Here 10 crystals of space group Cm that contain phosphorus appear with their band gap, formation energy and mean nearest-neighbour distance, each computed with WC using SIESTA.

```
crystal       band gap (eV)  formation energy (eV/atom)  mean nearest-neighbour distance (Å)
AlGa3Bi3P               0.0                     -0.0056                                2.569
AlGa3P2N2               0.0                     -0.3852                                2.060
GaIn5Sb2As3P            0.0                     -0.1479                                2.601
GaInSbP                 0.0                     -0.1357                                2.505
Al5Sb3AsP               0.8                     -0.2771                                2.503
Al5InAs5P               1.4                     -0.4388                                2.454
Al4In2As3P3             1.5                     -0.4149                                2.433
GaAlP2                  1.5                     -0.4987                                2.372
Ga5InSb3As2P            0.0                     -0.1836                                2.524
Al2Ga3InAs5P            0.6                     -0.3561                                2.453
```

Crystals with a larger mean nearest-neighbour distance mostly have a higher formation energy as well. Al5InAs5P and AlGa3P2N2 go against this tendency: Al5InAs5P has the larger mean nearest-neighbour distance (2.454 Å against 2.060 Å), yet its formation energy is lower (-0.4388 eV/atom against -0.3852 eV/atom). GaIn5Sb2As3P has the largest mean nearest-neighbour distance in the table, 2.601 Å, and AlGa3P2N2 the smallest, 2.060 Å. Compared with measurement, WC usually underestimates band gaps.